## Point defects in crystals that contain selenium: defect formation energy, outward shift of the neighbours and maximum shift of a host atom

For 11 point defects in crystals that contain selenium, we calculated the defect formation energy, outward shift of the neighbours and maximum shift of a host atom with MACE-MPA-0+D3(BJ) as implemented in MACE 0.3.16.

```
crystal     crystal structure                                                                        defect  defect formation energy (eV)  mean outward shift of neighbours (Å)  max. shift of a host atom (Å)
Na2SeO4                  Fddd                                           Na-on-Se antisite, cell of 28 atoms                           8.8                                 0.452                            0.5
WSe2                 P6_3/mmc  Se-on-W antisite, −1.2% biaxial strain in the (0001) plane, cell of 24 atoms                           4.7                                 0.124                            0.2
ThSeO                  P4/nmm                                                  Se vacancy, cell of 23 atoms                           3.9                                −0.028                            0.1
ZrHf3Se3S5                 Cm                                    Se vacancy (site 2 of 3), cell of 23 atoms                           3.2                                 0.110                            0.1
Mo4TeSe7                 P3m1                                    Se vacancy (site 3 of 7), cell of 35 atoms                           2.9                                 0.040                            0.1
Sn2SeS3                    Cm                                    Se vacancy (site 2 of 2), cell of 23 atoms                           1.5                                −0.018                            0.7
Sb2Se3                   Pnma                             Se-on-Sb antisite (6-fold site), cell of 40 atoms                           0.5                                 0.059                            0.6
W2MoSe2S4                P3m1                              Mo-on-W antisite (site 1 of 2), cell of 36 atoms                          −0.2                                 0.002                            0.1
In4Se3S                  P3m1                              S-on-Se antisite (site 1 of 3), cell of 32 atoms                          −0.2                                −0.050                            0.0
Al8Se7S                    Cm                              S-on-Se antisite (site 1 of 7), cell of 32 atoms                          −0.4                                −0.057                            0.1
Mo4Te2Se5S                 Pm                              S-on-Te antisite (site 1 of 2), cell of 24 atoms                          −1.2                                −0.053                            0.1
```

The Na-on-Se antisite in Na2SeO4 shows the largest outward shift of the neighbours, 0.452 Å. At the other end, the S-on-Se antisite in Al8Se7S has the smallest outward shift of the neighbours, −0.057 Å. The defect formation energy mostly increases with the outward shift of the neighbours, so a larger outward shift of the neighbours usually means a higher defect formation energy. A departure from this pattern appears for the Se-on-Sb antisite in Sb2Se3 and the Se vacancy in ThSeO. The outward shift of the neighbours is larger for the Se-on-Sb antisite in Sb2Se3 (0.059 Å) than for the Se vacancy in ThSeO (−0.028 Å), yet the defect formation energy is lower for the Se-on-Sb antisite in Sb2Se3 (0.5 eV) than for the Se vacancy in ThSeO (3.9 eV). A mean outward shift of the neighbours of −0.011 Å is found for the 6 crystals that contain sulfur, while the other crystals average 0.129 Å.

All defects are neutral. Their energies refer to atoms exchanged with the pure elements.